## Computed Fermi velocity, volume per atom and shear modulus across crystals that contain germanium

The table covers 9 crystals that contain germanium. Each row gives Fermi velocity, volume per atom and shear modulus as calculated with LDA, using CP2K.

| crystal | structure | mean Fermi velocity (×10⁵ m/s) | volume per atom (Å³) | shear modulus (GPa) |
|---|---|---|---|---|
| Mn3Ge | Cu3Au type | 1.964 | 11.2 | 77 |
| ZnNi2Ge | Heusler | 6.567 | 11.4 | 38 |
| CoGe | CsCl type | 3.137 | 11.6 | 32 |
| Si2GeC | P-4m2 | 4.952 | 14.5 | 62 |
| ZnGeSe2 | R-3m | 6.234 | 19.4 | 35 |
| GeSn2C | P3m1 | 4.077 | 20.8 | 42 |
| Cd2Ge | antifluorite | 9.805 | 22.1 | 11 |
| ZnGeTe2 | R-3m | 8.044 | 23.7 | 29 |
| GePb2 | fluorite | 8.439 | 28.3 | 4 |

The Fermi velocity and the shear modulus mostly run against each other. A higher Fermi velocity usually comes with a lower shear modulus. ZnNi2Ge and CoGe go against this: ZnNi2Ge has the higher Fermi velocity (6.567 ×10⁵ m/s against 3.137 ×10⁵ m/s), yet its shear modulus is higher, 38 GPa against 32 GPa. GePb2 has the lowest shear modulus, 4 GPa, and Mn3Ge the highest, 77 GPa.